Each row of the table is one of 9 point defects in crystals that contain nitrogen. The columns give the distance to the site's neighbours, substitution energy and change in volume per atom from r2SCAN calculations. VASP was used for all of them.

| crystal | crystal structure | defect | mean distance to neighbours (Å) | substitution energy (eV) | change in volume (%) |
|---|---|---|---|---|---|
| ZnSnN2 | R3m | S-doped, cell of 28 atoms | 2.445 | 0.8 | 4.974 |
| Ti2CN | I4_1/amd | P-doped, cell of 32 atoms | 2.301 | 3.8 | 3.769 |
| TiMoN2 | P3m1 | In-doped, cell of 32 atoms | 2.338 | 3.3 | 2.139 |
| Sc3InN4 | P4/mmm | C-doped, cell of 32 atoms | 2.294 | 4.0 | 0.702 |
| Nb2MoCN2 | P-6m2 | Ru-doped, cell of 24 atoms | 2.291 | 3.0 | 0.506 |
| TaWN2 | P-6m2 | C-doped, cell of 36 atoms | 2.205 | -0.1 | 0.162 |
| Zr2N | P4_2/mnm | O-doped, cell of 24 atoms | 2.289 | -1.7 | -0.150 |
| Zr2Ti3N5 | R-3m | V-doped, cell of 40 atoms | 2.151 | 1.7 | -0.432 |
| GaInAsN | I2_12_12_1 | Al-doped, cell of 32 atoms | 2.208 | -1.2 | -1.816 |

The change in volume per atom and the distance to the site's neighbours tend to go together. A larger change in volume per atom mostly comes with a larger distance to the site's neighbours. P-doped Ti2CN and In-doped TiMoN2 do not fit the tendency. P-doped Ti2CN has a larger change in volume per atom (3.769 %, against 2.139 % for In-doped TiMoN2). Its distance to the site's neighbours is smaller all the same (2.301 Å, against 2.338 Å). S-doped ZnSnN2 has the largest distance to the site's neighbours here, 2.445 Å. V-doped Zr2Ti3N5 has the smallest, 2.151 Å.

We treat only neutral defects. The energies assume atoms come from or go to the pure elements.